The table lists the distance to the site's neighbours and substitution energy of 17 rhenium-doped crystals, calculated with PBEsol in the unnamed code.

| crystal | crystal structure | defect | mean distance to neighbours (Å) | substitution energy (eV) |
|---|---|---|---|---|
| Cu2ZnSnSe4 | I-4 | Re-doped, cell of 40 atoms | 2.376 | 2.7 |
| Fe2MoB4 | Immm | Re-doped, cell of 35 atoms | 2.368 | 1.2 |
| MoP | WC type | Re-doped, cell of 36 atoms | 2.433 | 0.8 |
| SnS2 | Fd-3m | Re-doped, cell of 24 atoms | 2.386 | 0.8 |
| In2S3 | R-3c | Re-doped, cell of 30 atoms | 2.383 | 1.4 |
| SrTiO3 | I4/mcm | Re-doped, cell of 40 atoms | 1.955 | 5.4 |
| CdTe | zinc blende | Re-doped, cell of 32 atoms | 2.569 | 4.6 |
| W2B | I4/mcm | Re-doped, cell of 24 atoms | 2.742 | 0.1 |
| ZnS | wurtzite | Re-doped, cell of 48 atoms | 2.288 | 5.0 |
| AlRu | CsCl type | Re-doped, cell of 32 atoms | 2.566 | 0.9 |
| NbN | NiAs type | Re-doped, cell of 36 atoms | 2.136 | 3.8 |
| Ni | fcc | Re-doped, cell of 27 atoms | 2.461 | 0.1 |
| RuSi | P2_13 | Re-doped, cell of 32 atoms | 2.695 | 0.9 |
| PtSi | Pnma | Re-doped, cell of 32 atoms | 2.639 | 0.7 |
| Pd | fcc | Re-doped, cell of 27 atoms | 2.696 | −0.2 |
| Ge | diamond | Re-doped, cell of 32 atoms | 2.390 | 3.2 |
| Cu2ZnSnS4 | I-4 | Re-doped, cell of 32 atoms | 2.220 | 3.1 |

The substitution energy ranges from −0.2 eV for Re-doped Pd to 5.4 eV for Re-doped SrTiO3. On the whole, the crystals whose substitution energy is higher are those whose distance to the site's neighbours is smaller. One counterexample is Re-doped CdTe, whose substitution energy of 4.6 eV is higher than that of Re-doped Fe2MoB4 (1.2 eV), although its distance to the site's neighbours, 2.569 Å, is larger than the 2.368 Å of Re-doped Fe2MoB4. Re-doped RuSi is another exception: it has the higher substitution energy (0.9 eV against 0.1 eV for Re-doped Ni), yet its distance to the site's neighbours is larger, at 2.695 Å compared with 2.461 Å. Grouping the table shows a mean substitution energy of 3.6 eV among the 3 crystals that contain zinc and of 1.7 eV among the remainder. Defect energies here are for neutral defects, with atoms exchanged with the pure elements.